**Effective electron mass and band gap for a set of crystals that contain silicon**

PBE calculations performed in CP2K 2026.2 provide the effective electron mass and band gap of the 11 crystals that contain silicon collected here. The crystal structures used here had previously been relaxed with PBEsol. Of the quantities in the table, the mean atomic mass alone is fixed by the formula and is not a calculated result.

| crystal | electron mass (mₑ) | band gap (eV) | mean atomic mass (u) |
|---|---|---|---|
| TiSi3O8 (C2) | 4.680 | 4.41 | 21.68 |
| SiGeO4 (Pc) | 0.624 | 4.19 | 27.45 |
| ZrSiN2O (Cc) | 2.098 | 3.40 | 32.66 |
| Mg4SiPbO8 (F-43m) | 0.262 | 2.04 | 32.89 |
| Zr2SiGeO8 (P-4m2) | 0.307 | 1.45 | 34.26 |
| Zr2SiN4 (Imma) | 0.363 | 0.77 | 38.08 |
| SiSnN2O (Cc) | 0.418 | 2.49 | 38.16 |
| SiGeSn2O8 (C2) | 0.472 | 2.79 | 38.84 |
| Zr2HfSiO8 (C222) | 0.884 | 3.55 | 43.08 |
| TaSi2BiO8 (I-4m2) | 1.203 | 1.70 | 47.84 |
| Hf2SiN4 (Imma) | 0.352 | 1.19 | 63.01 |

Band gap and effective electron mass are positively correlated in this set: crystals whose band gap is larger mostly have a larger effective electron mass. Mg4SiPbO8 and Zr2SiN4 run counter to this tendency. With 2.04 eV, Mg4SiPbO8 has a larger band gap than Zr2SiN4 with 0.77 eV, but a smaller effective electron mass: 0.262 mₑ compared with 0.363 mₑ. No crystal in the table exceeds the effective electron mass of TiSi3O8 (4.680 mₑ), and none falls below that of Mg4SiPbO8 (0.262 mₑ).